For 8 films that contain yttrium, the surface energy and electron affinity were calculated with r2SCAN+rVV10 using the unnamed code, and the results are collected in the table below.

| crystal | crystal structure | film | surface energy (J/m²) | electron affinity (eV) |
|---|---|---|---|---|
| Y2O3(0001) | R-3c | 5.1 Å | 1.6 | 1.0 |
| LaY3O6(11-20) | P3m1 | 7.4 Å | 1.5 | 1.2 |
| LaY4N5(11-20) | R-3m | 7.0 Å | 2.1 | 1.7 |
| Y2ScGaN4(11-20) | R3m | 6.6 Å | 2.1 | 2.0 |
| Y2Si2O7(110) | C2/m | 5.4 Å | 1.4 | 2.1 |
| YPO4(110) | I4_1/amd | 12.2 Å | 1.2 | 2.2 |
| YSc2In2N5(010) | Imm2 | 9.2 Å | 1.3 | 2.7 |
| YVO4(101) | I4_1/a | 9.1 Å | 1.3 | 3.0 |

As the surface energy becomes higher, the electron affinity mostly becomes smaller, with some exceptions. Y2ScGaN4(11-20) and LaY3O6(11-20) go against this tendency. The surface energy is higher for Y2ScGaN4(11-20) (2.1 J/m²) than for LaY3O6(11-20) (1.5 J/m²), whereas the electron affinity of Y2ScGaN4(11-20), 2.0 eV, is larger than that of LaY3O6(11-20), 1.2 eV. At the top of the range for electron affinity is YVO4(101), with 3.0 eV. At the bottom is Y2O3(0001), with 1.0 eV.